Below are the mean nearest-neighbour distance, band gap and formation energy of 12 crystals that contain lithium. All values come from PBEsol calculations run in VASP.

| crystal | structure | mean nearest-neighbour distance (Å) | band gap (eV) | formation energy (eV/atom) |
|---|---|---|---|---|
| LiMgIn2 | F-43m | 3.05 | 0.000 | -0.12 |
| LiBiTe2 | I4_1/amd | 3.05 | 0.238 | -0.48 |
| Li4InAgGe2 | R-3m | 2.67 | 0.000 | -0.26 |
| Li2MgGa | P6_3/mmc | 2.67 | 0.000 | -0.16 |
| Li2CuSb | P6_3/mmc | 2.63 | 0.000 | -0.41 |
| NaLiTa2S6 | Cmmm | 2.49 | 0.000 | -0.93 |
| Li6Sb2SeS5 | P1 | 2.47 | 1.942 | -0.92 |
| LiSiBSe4 | I-4 | 2.17 | 2.555 | -0.50 |
| Li4CdGeO4 | C2/m | 1.92 | 0.000 | -1.40 |
| Li2NF | P-6m2 | 1.86 | 0.000 | -1.62 |
| Na2Li2VInO6 | Cm | 1.85 | 2.543 | -1.95 |
| Li2SeO4 | Cmcm | 1.76 | 3.477 | -1.48 |

There is a tendency for a higher formation energy to come with a larger mean nearest-neighbour distance, with some exceptions. The trend does not hold for Li4InAgGe2 and LiBiTe2. The formation energy is -0.26 eV/atom for Li4InAgGe2 and -0.48 eV/atom for LiBiTe2, while the mean nearest-neighbour distance is 2.67 Å for Li4InAgGe2, which is smaller than the 3.05 Å of LiBiTe2. On average, the formation energy is -1.61 eV/atom for the 3 crystals that contain oxygen and -0.60 eV/atom for all others. For the formation energy, the range runs from -1.95 eV/atom for Na2Li2VInO6 up to -0.12 eV/atom for LiMgIn2.